## Comparing crystals that contain oxygen by density and mean nearest-neighbour distance

Each row of the table is one of 10 crystals that contain oxygen, with its density and mean nearest-neighbour distance as obtained from PET-MAD-S 1.6 calculations in UPET.

| crystal | structure | density (g/cm³) | mean nearest-neighbour distance (Å) |
|---|---|---|---|
| ZnAl2O4 | I4/mmm | 4.194 | 1.7620 |
| Ba3Si6N2O12 | P-3 | 4.193 | 1.7713 |
| TaVO5 | Pmn2_1 | 5.705 | 1.7779 |
| Ga3NO3 | P6_3/m | 4.941 | 1.8520 |
| AlInCu2O4 | C2/m | 5.881 | 1.8894 |
| ScAlO3 | Pnma | 4.282 | 1.9253 |
| ZrTiO4 | Pmmm | 4.806 | 2.0070 |
| Bi2O3 | Pccn | 8.624 | 2.1160 |
| BaSr2Nb3O9 | P4/mmm | 6.085 | 2.1882 |
| BaCaZrHfO6 | Pmmm | 6.353 | 2.2348 |

The two ends of the mean nearest-neighbour distance column are BaCaZrHfO6, whose value of 2.2348 Å is the largest, and ZnAl2O4, whose value of 1.7620 Å is the smallest. The mean nearest-neighbour distance mostly follows the density, so that a higher density tends to come with a larger mean nearest-neighbour distance. One exception is TaVO5 compared with ScAlO3: its density is higher, 5.705 g/cm³ against 4.282 g/cm³, but its mean nearest-neighbour distance of 1.7779 Å is smaller than the 1.9253 Å of ScAlO3.